We ran HSE06 calculations in the unnamed plane-wave code for 6 point defects in crystals that contain niobium. The table shows the resulting gap between filled and empty levels, change in volume per atom and substitution energy.

| crystal | crystal structure | defect | gap between filled and empty levels (eV) | change in volume (%) | substitution energy (eV) |
|---|---|---|---|---|---|
| KNbO3 | Amm2 | Ru-doped, cell of 40 atoms | 2.6 | -1.22 | 7.2 |
| LiNb3O8 | Cmcm | Pb-doped, cell of 48 atoms | 0.0 | 0.01 | 3.0 |
| Ba2LaNbO6 | C2/m | S-doped, cell of 40 atoms | 4.2 | 2.90 | 2.8 |
| ScNbO4 | P2/c | La-doped, cell of 24 atoms | 5.1 | 4.74 | 0.7 |
| Nb2O5 | C2/c | Zr-doped, cell of 28 atoms | 2.0 | 2.75 | 0.6 |
| LiNbO3 | R3c | Ca-doped, cell of 40 atoms | 0.0 | 3.17 | -0.3 |

Where the substitution energy is higher, the change in volume per atom is usually smaller. S-doped Ba2LaNbO6 and Zr-doped Nb2O5 go against this tendency. S-doped Ba2LaNbO6 has the higher substitution energy (2.8 eV against 0.6 eV), but its change in volume per atom is larger (2.90 % against 2.75 %). La-doped ScNbO4 has the largest change in volume per atom here (4.74 %). Ru-doped KNbO3 has the smallest (-1.22 %).

No charged defects are considered. Each energy is for atoms exchanged with the pure elements.